Table of distance to the site's neighbours, substitution energy and maximum gap near the Fermi level for indium-doped crystals

Calculations with PBEsol in VASP 6.6.1 provide the distance to the site's neighbours, substitution energy and maximum gap near the Fermi level of 14 indium-doped crystals, which are given in the table below.

```
crystal     crystal structure                      defect  mean distance to neighbours (Å)  substitution energy (eV)  max. gap near the Fermi level (eV)
KAlSiO4                  P6_3  In-doped, cell of 42 atoms                           2.0126                     7.880                               3.973
HfSi2SnO8               I-4m2  In-doped, cell of 36 atoms                           1.9634                     7.709                               2.437
MgO                 rock salt  In-doped, cell of 32 atoms                           2.2533                     5.562                               3.415
SiGe3O8                    C2  In-doped, cell of 24 atoms                           2.0279                     3.526                               3.369
Si5SnC6                    Cm  In-doped, cell of 36 atoms                           2.1744                     3.305                               1.990
Sc3Al2GaN6                 Cm  In-doped, cell of 24 atoms                           2.1381                     2.885                               2.715
HfTiSi2C4                P3m1  In-doped, cell of 32 atoms                           2.2048                     2.849                               0.682
MgZnO2                     C2  In-doped, cell of 36 atoms                           2.0997                     1.049                               1.466
ZnCd3Se4                P-43m  In-doped, cell of 32 atoms                           2.6492                     0.869                               0.460
ZnCd5Se6                   R3  In-doped, cell of 24 atoms                           2.7221                     0.821                               0.383
ZnCd2Te3                 P3m1  In-doped, cell of 24 atoms                           2.9252                     0.781                               0.346
GaAlAs2                   R3m  In-doped, cell of 28 atoms                           2.6004                     0.565                               0.673
Ga2AsP                   P3m1  In-doped, cell of 36 atoms                           2.5714                     0.506                               0.536
SiPbC2                  P-4m2  In-doped, cell of 32 atoms                           2.2037                    -0.589                               0.971
```

Of the crystals listed, In-doped ZnCd2Te3 has the largest distance to the site's neighbours, 2.9252 Å, and In-doped HfSi2SnO8 the smallest, 1.9634 Å. The maximum gap near the Fermi level and the distance to the site's neighbours tend to move in opposite directions: where the maximum gap near the Fermi level is larger, the distance to the site's neighbours is usually smaller. In-doped MgO and In-doped MgZnO2 form an exception: with maximum gap near the Fermi level values of 3.415 eV and 1.466 eV, the distance to the site's neighbours of In-doped MgO (2.2533 Å) is larger than that of In-doped MgZnO2 (2.0997 Å). For the 3 crystals that contain cadmium, the distance to the site's neighbours averages 2.7655 Å, against 2.2045 Å for the other crystals.

All defects considered are neutral. Their energies are given for atoms exchanged with the pure elements.